The 10 crystals of space group I-42m in the table were treated with r2SCAN in VASP, and their density and mean nearest-neighbour distance are given as calculated.

| crystal | density (g/cm³) | mean nearest-neighbour distance (Å) |
|---|---|---|
| GaInTl2Se4 | 6.8 | 2.6923 |
| MnCu2SnTe4 | 5.7 | 2.6286 |
| Zn2AlCuTe4 | 5.4 | 2.6087 |
| ZnCu2PbSe4 | 6.2 | 2.4569 |
| CaCu2GeSe4 | 4.8 | 2.4556 |
| NbV8MoSi6 | 5.9 | 2.4484 |
| Li2GaInS4 | 3.2 | 2.3428 |
| KTl2AsO4 | 6.2 | 2.0941 |
| CaHfAl2O6 | 6.3 | 1.9462 |
| CaAg2SiO4 | 5.4 | 1.9081 |

Knowing the density of a crystal in this set says little about its mean nearest-neighbour distance. No crystal in the table exceeds GaInTl2Se4 in density, at 6.8 g/cm³, and none falls below Li2GaInS4, at 3.2 g/cm³.